**Films that contain fluorine: calculated ionisation energy, electron affinity and band gap**

Gathered in the table are 8 films that contain fluorine, together with their ionisation energy, electron affinity and band gap as calculated with SIESTA 5.4.2 using PBE. The crystal structures used here had previously been relaxed with PBEsol.

| crystal | crystal structure | film | ionisation energy (eV) | electron affinity (eV) | band gap (eV) |
|---|---|---|---|---|---|
| Cs2PdF6(110) | Fm-3m | 12.6 Å | 7.06 | 5.04 | 2.019 |
| MgZnHF3(110) | Cmcm | 9.0 Å | 7.58 | 2.02 | 5.563 |
| AlFeF5(100) | Immm | 3.6 Å | 5.34 | 4.81 | 0.535 |
| NaMgF3(100) | Pnma | 11.0 Å | 7.85 | 1.87 | 5.974 |
| Si3F(111) | – | 9 Å, H-capped, F at the surface | 6.48 | 5.58 | 0.901 |
| Cs2NiF6(110) | Fm-3m | 12.5 Å | 7.17 | 5.79 | 1.381 |
| Li2HfF6(10-10) | P-31m | 12.9 Å | 8.63 | 1.00 | 7.633 |
| SnF2(001) | P2_12_12_1 | 12.4 Å | 5.43 | 1.92 | 3.515 |

Of the crystals in the table, Li2HfF6(10-10) has the largest band gap, at 7.633 eV, while AlFeF5(100) has the smallest, at 0.535 eV. In most of these crystals a larger band gap is matched by a higher ionisation energy, although this holds as a tendency rather than a rule. A counterexample is provided by SnF2(001), whose band gap is larger than that of Cs2NiF6(110) (3.515 eV against 1.381 eV) while its ionisation energy is lower (5.43 eV against 7.17 eV).